The longitudinal speed of sound and elastic constant C33 given here for 6 crystals that contain gold were calculated, with EAM as the method and LAMMPS as the code.

| crystal | longitudinal speed of sound (km/s) | C33 (GPa) |
|---|---|---|
| AuPd4 (R-3m) | 4.21 | 271.7 |
| Fe2Ni3Au3 (P-4m2) | 3.70 | 170.8 |
| Cu2AgAu (I4/mmm) | 3.66 | 122.6 |
| AuPt (R-3m) | 3.52 | 290.6 |
| Ag3Au2 (R-3m) | 3.43 | 177.2 |
| Ag2Au5 (R-3m) | 3.34 | 202.5 |

For these crystals, knowing the longitudinal speed of sound tells you little about the elastic constant C33. The mean elastic constant C33 is 167.4 GPa among the 3 crystals that contain silver and 244.4 GPa among all others.